What follows are calculated band gaps for 15 crystals that contain aluminium. I did the calculations in PySCF at the B3LYP level. I should mention that the geometries were relaxed beforehand with PBE. The mean atomic mass is not something I calculated. It follows directly from the formula.

| crystal | structure | mean atomic mass (u) | band gap (eV) |
|---|---|---|---|
| AlGa2SbP2 | P3m1 | 58 | 0.7 |
| AlInBiAs | R3m | 106 | 0.4 |
| Al4AsP3 | Amm2 | 34 | 2.8 |
| ScAlN2 | P3m1 | 25 | 4.8 |
| GaAlN2 | P-4m2 | 31 | 4.4 |
| GaAlN2 | P3m1 | 31 | 4.3 |
| Al3SbAs2 | Imm2 | 59 | 2.5 |
| Al3AsP2 | P3m1 | 36 | 2.8 |
| GaAlP2 | P-4m2 | 40 | 2.9 |
| AlGa2AsP2 | P3m1 | 51 | 2.4 |
| AlGaBi2 | P-4m2 | 129 | 0.5 |
| Al4BiP3 | Amm2 | 51 | 1.1 |
| AlB2SbP2 | P3m1 | 39 | 1.8 |
| Al4SbP3 | Amm2 | 40 | 1.7 |
| Al3As2P | Imm2 | 44 | 3.0 |

I get the largest band gap for ScAlN2 (4.8 eV) and the smallest band gap for AlInBiAs (0.4 eV). As far as I can see, band gap tends to drop as mean atomic mass rises in this set. One case that goes against this is Al3SbAs2 and Al4SbP3: Al3SbAs2 has the higher mean atomic mass of the two (59 u against 40 u), yet its band gap of 2.5 eV is larger than the 1.7 eV of Al4SbP3. Al3As2P is another exception: its mean atomic mass is higher than that of AlB2SbP2 (44 u against 39 u), yet its band gap is larger (3.0 eV against 1.8 eV). For the series Al4AsP3 2.8 eV, Al4SbP3 1.7 eV, Al4BiP3 1.1 eV, the band gap decreases at each step down the group. If I take only the 3 crystals that contain nitrogen, the band gap averages 4.5 eV. The others average 1.9 eV. With a mean atomic mass of 58 u, AlGa2SbP2 is close to Al3SbAs2 at 59 u. Their band gaps, though, are 0.7 eV and 2.5 eV.